This table contains 10 films that contain tellurium. Their electron affinity and band gap were computed in VASP with HSE06.

<table>
<tr><th>crystal</th><th>crystal structure</th><th>film</th><th>electron affinity (eV)</th><th>band gap (eV)</th></tr>
<tr><td>Ag2SnTe2Se(010)</td><td>Cmc2_1</td><td>20.1 Å</td><td>4.5</td><td>0.88</td></tr>
<tr><td>In2GeTe(110)</td><td>I-42d</td><td>9.0 Å</td><td>3.6</td><td>1.32</td></tr>
<tr><td>MgTe(11-20)</td><td>NiAs type</td><td>6.3 Å</td><td>4.3</td><td>1.63</td></tr>
<tr><td>Ag2GeTeS2(100)</td><td>Imm2</td><td>8.3 Å</td><td>4.0</td><td>2.03</td></tr>
<tr><td>MgHgTe2(110)</td><td>I-42d</td><td>6.8 Å</td><td>3.5</td><td>2.25</td></tr>
<tr><td>Zn4CdTe4Se(100)</td><td>Imm2</td><td>8.6 Å</td><td>3.3</td><td>2.55</td></tr>
<tr><td>ZnBeTe2(110)</td><td>I-42d</td><td>10.3 Å</td><td>3.2</td><td>2.57</td></tr>
<tr><td>Zn4BeTe2Se3(100)</td><td>Imm2</td><td>8.1 Å</td><td>3.2</td><td>2.63</td></tr>
<tr><td>Sr5TeSe4(001)</td><td>I4/m</td><td>6.3 Å</td><td>1.9</td><td>3.28</td></tr>
<tr><td>TeO2(100)</td><td>P4_12_12</td><td>7.3 Å</td><td>2.3</td><td>4.24</td></tr>
</table>

Of all entries, TeO2(100) has the largest band gap, at 4.24 eV, while Ag2SnTe2Se(010) has the smallest, at 0.88 eV. Where the electron affinity is larger, the band gap is mostly smaller. An exception is found in MgTe(11-20) and In2GeTe(110): the electron affinity of MgTe(11-20) is larger (4.3 eV against 3.6 eV), yet its band gap is larger (1.63 eV against 1.32 eV).